### Point defects in crystals that contain germanium: outward shift of the neighbours, maximum shift of a host atom, gap between filled and empty levels and defect formation energy

Calculated values of outward shift of the neighbours, maximum shift of a host atom, gap between filled and empty levels and defect formation energy for 10 point defects in crystals that contain germanium follow. Method: PBEsol. Program: Quantum ESPRESSO.

```json
[
  {"crystal": "TiGeO4", "crystal structure": "I4_1/a", "defect": "Ti-on-Ge antisite, cell of 24 atoms", "mean outward shift of neighbours (Å)": 0.066, "max. shift of a host atom (Å)": 0.12, "gap between filled and empty levels (eV)": 2.66, "defect formation energy (eV)": -4.122},
  {"crystal": "Si3Ge4", "crystal structure": "R3m", "defect": "Ge-on-Si antisite (site 6 of 6), cell of 42 atoms", "mean outward shift of neighbours (Å)": 0.040, "max. shift of a host atom (Å)": 0.05, "gap between filled and empty levels (eV)": 0.43, "defect formation energy (eV)": 0.011},
  {"crystal": "Si7Ge3", "crystal structure": "R3m", "defect": "Si-on-Ge antisite (next to 4 Ge), cell of 40 atoms", "mean outward shift of neighbours (Å)": -0.037, "max. shift of a host atom (Å)": 0.05, "gap between filled and empty levels (eV)": 0.31, "defect formation energy (eV)": 0.030},
  {"crystal": "Si2Ge3Sn", "crystal structure": "Cm", "defect": "Sn-on-Si antisite (next to 2 Ge, 1 Si and 1 Sn), cell of 36 atoms", "mean outward shift of neighbours (Å)": 0.163, "max. shift of a host atom (Å)": 0.17, "gap between filled and empty levels (eV)": 0.15, "defect formation energy (eV)": 0.229},
  {"crystal": "Ge6Te3SeS2", "crystal structure": "P1", "defect": "Ge vacancy (site 5 of 6), cell of 23 atoms", "mean outward shift of neighbours (Å)": 0.002, "max. shift of a host atom (Å)": 0.46, "gap between filled and empty levels (eV)": 0.00, "defect formation energy (eV)": 0.653},
  {"crystal": "GeSnTe2", "crystal structure": "Pm", "defect": "Te-on-Ge antisite (site 1 of 2), cell of 24 atoms", "mean outward shift of neighbours (Å)": 0.129, "max. shift of a host atom (Å)": 0.28, "gap between filled and empty levels (eV)": 0.00, "defect formation energy (eV)": 0.915},
  {"crystal": "HfNiGe", "crystal structure": "half-Heusler", "defect": "Ni vacancy, cell of 23 atoms", "mean outward shift of neighbours (Å)": -0.066, "max. shift of a host atom (Å)": 0.18, "gap between filled and empty levels (eV)": 0.12, "defect formation energy (eV)": 1.662},
  {"crystal": "Si3Ge3N8", "crystal structure": "R3", "defect": "N vacancy (next to 3 Ge), cell of 27 atoms", "mean outward shift of neighbours (Å)": -0.136, "max. shift of a host atom (Å)": 0.14, "gap between filled and empty levels (eV)": 0.00, "defect formation energy (eV)": 2.673},
  {"crystal": "Si5GeN8", "crystal structure": "Pm", "defect": "N vacancy (site 1 of 8), cell of 27 atoms", "mean outward shift of neighbours (Å)": -0.084, "max. shift of a host atom (Å)": 0.44, "gap between filled and empty levels (eV)": 0.08, "defect formation energy (eV)": 4.462},
  {"crystal": "SiGe5N8", "crystal structure": "F-43m", "defect": "Ge vacancy (4-fold site), cell of 27 atoms", "mean outward shift of neighbours (Å)": 0.207, "max. shift of a host atom (Å)": 0.21, "gap between filled and empty levels (eV)": 0.00, "defect formation energy (eV)": 8.529}
]
```

A higher defect formation energy mostly goes with a smaller gap between filled and empty levels in this table. The N vacancy in Si5GeN8 has a higher defect formation energy than the Ge vacancy in Ge6Te3SeS2 (4.462 eV against 0.653 eV). Its gap between filled and empty levels is nevertheless larger: 0.08 eV against 0.00 eV. Defect energies are for neutral defects and for atoms exchanged with the pure elements.